This table lists band gap and electron affinity for 6 films with (110) faces, all calculated with MS2 in GPAW 26.7.0. The atomic positions and cells were relaxed with r2SCAN first.

| crystal | crystal structure | film | band gap (eV) | electron affinity (eV) |
|---|---|---|---|---|
| LiCl(110) | rock salt | 7.2 Å | 5.68 | 1.4 |
| LiGaSe2(110) | I-42d | 10.4 Å | 2.83 | 3.4 |
| SnC(110) | zinc blende | 7.2 Å, H-capped | 2.20 | 2.5 |
| AlN(110) | zinc blende | 6.2 Å | 2.78 | 3.0 |
| TiRhAs(110) | half-Heusler | 4.1 Å | 0.39 | 3.8 |
| Li2Se(110) | antifluorite | 4.3 Å | 3.64 | 1.7 |

Crystals with a larger electron affinity mostly have a smaller band gap. It doesn't hold for LiGaSe2(110) compared with SnC(110). Its electron affinity is larger (3.4 eV against 2.5 eV), yet its band gap, at 2.83 eV, is larger than that of SnC(110), at 2.20 eV.

The largest band gap in the table belongs to LiCl(110), at 5.68 eV, and the smallest to TiRhAs(110), at 0.39 eV. Of the crystals listed, 3 contain lithium. Their band gap averages 4.05 eV, against 1.79 eV for the remaining ones.